Computed minimum optical phonon frequency and formation energy for crystals of two elements

The table lists the minimum optical phonon frequency and formation energy of 11 crystals of two elements. All values were calculated with SevenNet-l3i5 in SevenNet.

```
crystal  structure  min. optical phonon at Γ (cm⁻¹)  formation energy (eV/atom)
ZrS2      fluorite                            186.7                      -1.294
CdO       wurtzite                             58.3                      -1.013
MoP      NiAs type                            109.5                      -0.579
RhRu3         Pmmn                             65.2                       0.000
Mg2Al5      I4/mmm                             50.0                       0.007
Ni3Pd2        C2/m                            104.8                       0.033
MgBi2       P6/mmm                            -77.8                       0.066
CoCu3         Pmmm                            105.2                       0.092
Mn2Pd    CdI2 type                            -36.6                       0.124
Si5C7         P3m1                            -41.0                       0.443
Co2Cu       P4/mmm                           -116.4                       0.689
```

Crystals with a higher formation energy mostly have a lower minimum optical phonon frequency. The tendency does not hold for CoCu3 and CdO. Although the formation energy of CoCu3 is higher (0.092 eV/atom against -1.013 eV/atom), its minimum optical phonon frequency is higher (105.2 cm⁻¹ against 58.3 cm⁻¹). The highest formation energy in the table is that of Co2Cu, 0.689 eV/atom. The lowest is that of ZrS2, -1.294 eV/atom.

The table lists imaginary frequencies as negative numbers. Where one appears, the structure is unstable as given.